The table below summarises the density of states near the Fermi level and Fermi velocity of 11 crystals of space group R3m. All values were obtained from SCAN calculations performed in VASP. All structures had been optimised with PBEsol before the present calculations.

```
crystal   DOS within 0.2 eV of the Fermi level (states/eV per atom)  mean Fermi velocity (×10⁵ m/s)
Co2NiCu                                                        0.77                            3.73
NbGe2Sb                                                        0.53                            3.85
ZrNbSiC                                                        0.63                            3.87
TiVCN                                                          0.39                            4.54
InBSb2                                                         0.21                            4.74
NaMoSO                                                         0.37                            4.81
CdHgTeSe                                                       0.48                            5.29
GaAgTeS                                                        0.33                            6.40
SiPbAs2                                                        0.45                            6.80
TiTaCN                                                         0.32                            7.04
ZrHfCN                                                         0.23                            9.01
```

The density of states near the Fermi level and the Fermi velocity broadly move in opposite directions: where the former is higher, the latter is usually lower. SiPbAs2 and InBSb2 run counter to this tendency. The density of states near the Fermi level of SiPbAs2 (0.45 states/eV per atom) exceeds that of InBSb2 (0.21 states/eV per atom), whereas the Fermi velocity of SiPbAs2 (6.80 ×10⁵ m/s) is higher than that of InBSb2 (4.74 ×10⁵ m/s). Of the crystals considered, Co2NiCu has the highest density of states near the Fermi level, at 0.77 states/eV per atom, whereas InBSb2 has the lowest, at 0.21 states/eV per atom.